### Computed maximum zone-centre phonon frequency without LO shift, Poisson's ratio and bulk modulus for crystals of three elements

Below are 9 crystals of three elements. The maximum zone-centre phonon frequency without LO shift, Poisson's ratio and bulk modulus shown for them are PBEsol results from the unnamed code.

```
crystal,structure,"max. phonon at Γ, no LO shift (cm⁻¹)",Poisson's ratio,bulk modulus (GPa)
ScTi2N,P6_3/mmc,566.1,0.2621,122
TiCoAg2,P4mm,277.3,0.3725,136
InNiCu2,P4/mmm,231.8,0.3465,149
Ti7TaC4,R3m,739.8,0.2950,152
ZrNi4Cu,F-43m,409.0,0.2962,200
NbSiC2,R3m,699.0,0.3275,201
TiAlPt2,P4/mmm,345.4,0.3315,212
TiCo2Mo,Cmmm,307.0,0.3676,236
PtIrSi,half-Heusler,368.9,0.3325,260
```

In the table, TiCoAg2 has the highest Poisson's ratio. That value is 0.3725. At the other end sits ScTi2N, with 0.2621. Now compare the maximum zone-centre phonon frequency without LO shift with the Poisson's ratio. Crystals whose maximum zone-centre phonon frequency without LO shift is higher mostly have a lower Poisson's ratio. This is a tendency, not a strict rule. Not every pair follows this. For TiCoAg2, the maximum zone-centre phonon frequency without LO shift is 277.3 cm⁻¹, above the 231.8 cm⁻¹ of InNiCu2. But the Poisson's ratio of TiCoAg2 is 0.3725, which is higher than the 0.3465 of InNiCu2.